Below are the change in volume per atom, gap between filled and empty levels and maximum atomic spin moment of 14 point defects in crystals that contain oxygen. None of these numbers are measured. They come from r2SCAN+rVV10 calculations done in the unnamed code.

| crystal | crystal structure | defect | change in volume (%) | gap between filled and empty levels (eV) | max. spin moment of an atom (μB) |
|---|---|---|---|---|---|
| K2Al2Sb2O7 | P-3m1 | Si-doped, cell of 26 atoms | −1.343 | 2.06 | 0.09 |
| Ga4CdO7 | C2/c | Ni-doped, cell of 24 atoms | −0.044 | 1.44 | 1.96 |
| KSrCO3F | P-6m2 | P-doped, cell of 42 atoms | 4.250 | 1.31 | 0.18 |
| Si2N2O | Cmc2_1 | Co-doped, cell of 40 atoms | 1.505 | 0.89 | 2.97 |
| Sc2O3 | C2/m | P-doped, cell of 45 atoms | 2.897 | 0.68 | 0.41 |
| LaNbO4 | I4_1/a | Ru-doped, cell of 48 atoms | −0.009 | 0.40 | 0.52 |
| ScInO3 | R3c | Pb-doped, cell of 40 atoms | 1.226 | 0.38 | 0.16 |
| TiNiO3 | R-3 | 12.5% Fe | 0.402 | 0.37 | 3.48 |
| NiO | rock salt | 6.25% Au | 2.714 | 0.00 | 1.70 |
| GeNi2O4 | spinel | Br-doped, cell of 28 atoms | 5.566 | 0.00 | 1.67 |
| BaNiO2 | Cmcm | 6.25% Al | 0.162 | 0.00 | 0.50 |
| CuSiO3 | Pmma | 8.33% Al | −0.401 | 0.00 | 0.71 |
| In2Si2O7 | Fd-3m | Cd-doped, cell of 44 atoms | 0.533 | 0.00 | 0.10 |
| LiNbO3 | R3c | Pd-doped, cell of 70 atoms | 1.344 | 0.00 | 0.76 |

At the top end of the change in volume per atom column sits Br-doped GeNi2O4 with 5.566 %. At the bottom end sits Si-doped K2Al2Sb2O7 with −1.343 %. For these crystals, knowing the gap between filled and empty levels does not help much in guessing the change in volume per atom.